Below are the effective electron mass and mean nearest-neighbour distance of 6 crystals that contain titanium, each calculated with PW91 using SIESTA.

| crystal | electron mass (mₑ) | mean nearest-neighbour distance (Å) |
|---|---|---|
| BaTiO3 (cubic perovskite) | 0.6 | 2.18 |
| Ba2SrTi3O9 (Cmmm) | 0.6 | 2.16 |
| Sr2ZrTiO6 (P4/mcc) | 0.8 | 2.13 |
| La4HfTi3O14 (R-3m) | 1.1 | 2.09 |
| BaCaTi2O6 (Pm) | 0.8 | 2.03 |
| TiSi3O8 (C222) | 3.2 | 1.81 |

I find the largest mean nearest-neighbour distance for BaTiO3 (2.18 Å) and the smallest for TiSi3O8 (1.81 Å). The effective electron mass and the mean nearest-neighbour distance tend to move in opposite directions in this table. La4HfTi3O14 and BaCaTi2O6 do not fit the tendency. With 1.1 mₑ against 0.8 mₑ, La4HfTi3O14 has the larger effective electron mass, while its mean nearest-neighbour distance of 2.09 Å is larger than the 2.03 Å of BaCaTi2O6.